Films that contain antimony: ionisation energy, minimum direct gap and electron affinity

For this table I ran SIESTA 5.4.2 with PBEsol+D3(BJ) on 7 films that contain antimony and took their ionisation energy, minimum direct gap and electron affinity from the output. The crystal structures I started from were relaxed with r2SCAN.

```
crystal,crystal structure,film,ionisation energy (eV),minimum direct gap (eV),electron affinity (eV)
In5Sb2P3(100),Imm2,4.3 Å,5.10,1.60,3.49
InCdSbS(11-20),R3m,8.8 Å,5.06,1.30,3.76
In5Sb2AsP2(11-20),R3m,8.7 Å,4.81,0.97,3.84
Al2GaInSb2P2(010),Cm,10.4 Å,4.57,0.88,3.78
Ga2InSb3(100),I-4m2,4.4 Å,4.70,0.83,3.86
AlIn2Sb3(100),I-4m2,6.8 Å,4.61,0.64,4.45
Al2InSb3(100),Imm2,6.7 Å,4.76,0.60,4.57
```

Where the electron affinity is larger, the minimum direct gap is mostly smaller. Compare In5Sb2AsP2(11-20) with Al2GaInSb2P2(010). The electron affinity of In5Sb2AsP2(11-20) is 3.84 eV, that of Al2GaInSb2P2(010) 3.78 eV, but the minimum direct gap of In5Sb2AsP2(11-20), 0.97 eV, is larger than that of Al2GaInSb2P2(010), 0.88 eV.